The following table gives calculated values of defect formation energy and density of states near the Fermi level for 19 point defects in crystals that contain platinum. The calculations were carried out in SIESTA at the PBEsol level.

\begin{tabular}{lrrrr}
\hline
crystal & crystal structure & defect & defect formation energy (eV) & DOS within 0.4 eV of the Fermi level (states/eV per atom) \\
\hline
PdPt3Si2 & Amm2 & Pd-on-Pt antisite (site 1 of 4), cell of 36 atoms & -0.06 & 0.2 \\
Pt10Si2SnPb & Pmmm & Sn-on-Si antisite, cell of 28 atoms & 2.57 & 0.2 \\
Pt2SiGe & P4mm & Pt-on-Ge antisite, cell of 32 atoms & 0.76 & 0.2 \\
Ni2Pd3PtSi3 & Amm2 & Pd vacancy (site 2 of 2), cell of 35 atoms & 1.97 & 0.3 \\
PtSi & Pnma & Pt vacancy, cell of 31 atoms & 1.90 & 0.3 \\
PdPt3Si4 & Pm & Pd vacancy, cell of 31 atoms & 1.83 & 0.3 \\
AlPt5P & P4/mmm & Al-on-P antisite, cell of 28 atoms & -0.21 & 0.3 \\
CaZrPt6B & P4mm & B vacancy, cell of 35 atoms & 1.28 & 0.3 \\
ZnAgPt2 & Pmmm & Zn-on-Pt antisite, +1\% biaxial strain in the (100) plane, cell of 32 atoms & -0.51 & 0.3 \\
PtTeSe & P2\_1/m & Se-on-Pt antisite, cell of 24 atoms & 1.16 & 0.3 \\
Cu3Pt & Cu3Au type & Cu-on-Pt antisite, cell of 32 atoms & -0.04 & 0.4 \\
HfPtSi2 & Pmn2\_1 & Pt vacancy, cell of 31 atoms & 2.22 & 0.4 \\
In2Pt & antifluorite & Pt-on-In antisite, cell of 24 atoms & 1.99 & 0.4 \\
Ag3Pt & Cu3Au type & Pt-on-Ag antisite, cell of 32 atoms & 0.12 & 0.4 \\
Pt4Bi7Sb & R3 & Sb-on-Pt antisite (next to 6 Bi), cell of 24 atoms & 1.86 & 0.4 \\
Ti3Pd3Pt2Si8 & Pm & Pt-on-Pd antisite (6-fold site), cell of 32 atoms & -0.32 & 0.5 \\
CuPt & R-3m & Cu-on-Pt antisite, cell of 32 atoms & 0.03 & 0.5 \\
Ti2NiPtSi2 & Pmn2\_1 & Pt vacancy, cell of 23 atoms & 2.95 & 0.6 \\
MnNi9Pt2 & Cmmm & Pt vacancy, cell of 23 atoms & 2.31 & 1.4 \\
\hline
\end{tabular}

Within the table, the Pt vacancy in Ti2NiPtSi2 has the highest defect formation energy, at 2.95 eV, while the Zn-on-Pt antisite in ZnAgPt2 has the lowest, at −0.51 eV. No evident connection between the defect formation energy and the density of states near the Fermi level can be read from the table. For the 3 crystals that contain nickel, the mean defect formation energy is 2.41 eV, and for all other crystals in the table it is 0.91 eV.

All defects considered are neutral, with energies given for atoms exchanged with the pure elements.